## Computed maximum shift of a host atom and density of states near the Fermi level for point defects in crystals that contain silicon

For 7 point defects in crystals that contain silicon, we calculated the maximum shift of a host atom and density of states near the Fermi level with PBEsol, using VASP. The results are collected in the table below.

| crystal | crystal structure | defect | max. shift of a host atom (Å) | DOS within 0.4 eV of the Fermi level (states/eV per atom) |
|---|---|---|---|---|
| Ta3Ni2Si | Fd-3m | Ta-on-Ni antisite, cell of 24 atoms | 0.13 | 0.85 |
| CoNi3Si8 | I4/mmm | Si-on-Ni antisite (site 1 of 2), cell of 24 atoms | 0.10 | 0.29 |
| NbSi2 | P6_222 | Nb vacancy, cell of 26 atoms | 0.15 | 0.32 |
| NiPdSi4 | R-3m | Ni-on-Si antisite (next to 1 Ni, 3 Pd and 6 Si), cell of 24 atoms | 0.35 | 0.34 |
| Co3NiSi8 | Cmmm | Co vacancy (site 2 of 2), cell of 23 atoms | 0.05 | 0.26 |
| Si3GeSnC3 | P3m1 | Ge vacancy, cell of 31 atoms | 0.48 | 0.11 |
| TaSiC2 | R3m | C-on-Si antisite, cell of 28 atoms | 0.34 | 0.37 |

The data give no clear sign that the density of states near the Fermi level depends on the maximum shift of a host atom. The density of states near the Fermi level ranges from 0.11 states/eV per atom for the Ge vacancy in Si3GeSnC3 to 0.85 states/eV per atom for the Ta-on-Ni antisite in Ta3Ni2Si.